For 10 crystals that contain oxygen, mean nearest-neighbour distance and density were calculated with PET-OMat-S in UPET. The table sums up what came out. The mean atomic mass column is worked out from the formula and is not an output of the calculations.

```
crystal      structure  mean nearest-neighbour distance (Å)  density (g/cm³)  mean atomic mass (u)
ZrSi2O6           C222                                 1.67              2.6                  27.0
GeNi2O4         spinel                                 1.88              5.9                  36.3
TeO2        P2_12_12_1                                 1.90              5.2                  53.2
MgCdWGeO6           R3                                 2.00              6.3                  48.9
NbCrO4           I-4m2                                 2.01              4.6                  34.8
TaInN2O           C2/m                                 2.07              9.0                  68.0
LaFe2BiO6           R3                                 2.08              7.3                  55.6
LiHfTiBiO6       F-43m                                 2.13              7.0                  53.8
BaSrVSbO6        F-43m                                 2.19              6.1                  49.4
BaZr2PbO6         Amm2                                 2.19              6.8                  62.3
```

For density, the range runs from 2.6 g/cm³ for ZrSi2O6 up to 9.0 g/cm³ for TaInN2O. In most cases a higher density goes along with a higher mean atomic mass. The trend breaks for MgCdWGeO6 and TeO2. With 6.3 g/cm³ against 5.2 g/cm³, the density of MgCdWGeO6 is higher, while its mean atomic mass of 48.9 u is lower than the 53.2 u of TeO2. Even with heavier atoms, TeO2 comes out less dense than MgCdWGeO6. That is down to volume per atom: 17.015 Å³ for TeO2 versus 12.962 Å³ for MgCdWGeO6.

Keep in mind that these calculations cannot show whether all of these crystals can be made. Some of them exist only on paper.